We calculated the defect formation energy and maximum atomic spin moment of 11 point defects in crystals that contain indium with PBE, using VASP 6.6.1, and collected the results in the table below.

| crystal | crystal structure | defect | defect formation energy (eV) | max. spin moment of an atom (μB) |
|---|---|---|---|---|
| AlInSbAs | R3m | Al-on-Sb antisite, cell of 28 atoms | 2.34 | 0.00 |
| GaIn4As5 | Imm2 | As-on-In antisite (site 2 of 2), cell of 30 atoms | 1.53 | 0.01 |
| AlGa4InSb6 | P3m1 | Ga vacancy (site 1 of 4), cell of 35 atoms | 2.11 | 0.07 |
| GaInCdO4 | Imma | Cd-on-In antisite, cell of 28 atoms | 2.81 | 0.14 |
| GaInSe2 | – | In vacancy, sheet, cell of 31 atoms | 2.74 | 0.20 |
| In2CdS4 | spinel | Cd vacancy, cell of 27 atoms | 3.71 | 0.20 |
| InBSbP | R3m | P vacancy, cell of 27 atoms | 1.71 | 0.25 |
| AlInS3 | R-3 | In vacancy, cell of 29 atoms | 4.75 | 0.34 |
| ScInO3 | R32 | Sc vacancy, cell of 39 atoms | 13.17 | 0.40 |
| ScAl2InO6 | R3 | In vacancy, cell of 39 atoms | 7.50 | 0.43 |
| InAlN2 | P3m1 | Al vacancy, cell of 35 atoms | 8.16 | 0.44 |

For the maximum atomic spin moment, the range runs from 0.00 μB for the Al-on-Sb antisite in AlInSbAs up to 0.44 μB for the Al vacancy in InAlN2. Crystals with a larger maximum atomic spin moment tend to have a higher defect formation energy as well, though not in every case. The trend does not hold for the P vacancy in InBSbP and the Cd-on-In antisite in GaInCdO4. The maximum atomic spin moment is 0.25 μB for the P vacancy in InBSbP and 0.14 μB for the Cd-on-In antisite in GaInCdO4, while the defect formation energy is 1.71 eV for the P vacancy in InBSbP, which is lower than the 2.81 eV of the Cd-on-In antisite in GaInCdO4. These are neutral defects, and the energies refer to exchange of atoms with the pure elements.